Crystals that contain indium and their Fermi velocity and mean nearest-neighbour distance

Here we collect the Fermi velocity and mean nearest-neighbour distance of 13 crystals that contain indium. The values come from calculations with PBE+D3, run in CP2K. The column for mean atomic mass does not come from the calculations. It is taken from the formula.

| crystal | structure | mean atomic mass (u) | mean Fermi velocity (×10⁵ m/s) | mean nearest-neighbour distance (Å) |
|---|---|---|---|---|
| In2SbN | R3m | 91.35 | 4.80 | 2.3721 |
| InAg | WC type | 111.34 | 11.83 | 2.9555 |
| GaIn2 | I4/mmm | 99.79 | 11.16 | 3.1277 |
| LiIn | R-3m | 60.88 | 9.21 | 3.0067 |
| InSe | zinc blende | 96.90 | 4.82 | 2.8310 |
| InAg | CsCl type | 111.34 | 12.22 | 3.0091 |
| AlInBiP | P3m1 | 95.44 | 3.57 | 2.6037 |
| In2AsN | P3m1 | 79.64 | 3.43 | 2.3188 |
| AlInAsN | Pmm2 | 57.68 | 7.25 | 2.1328 |
| InAu | CsCl type | 155.89 | 10.55 | 2.9981 |
| InAs | P4/mmm | 94.87 | 10.77 | 2.8749 |
| Li3In | Fm-3m | 33.91 | 8.69 | 2.8476 |
| InAs | rock salt | 94.87 | 8.18 | 2.8584 |

InAg (CsCl type) has the highest Fermi velocity in the table, 12.22 ×10⁵ m/s. In2AsN has the lowest, 3.43 ×10⁵ m/s. Crystals with a larger mean nearest-neighbour distance mostly have a higher Fermi velocity as well. AlInBiP and AlInAsN break the pattern. The mean nearest-neighbour distance is 2.6037 Å for AlInBiP and 2.1328 Å for AlInAsN. The Fermi velocity is 3.57 ×10⁵ m/s for AlInBiP and 7.25 ×10⁵ m/s for AlInAsN, so that of AlInBiP is lower. The mean Fermi velocity is 5.16 ×10⁵ m/s for the 3 crystals that contain nitrogen. It is 9.10 ×10⁵ m/s for the remaining ones.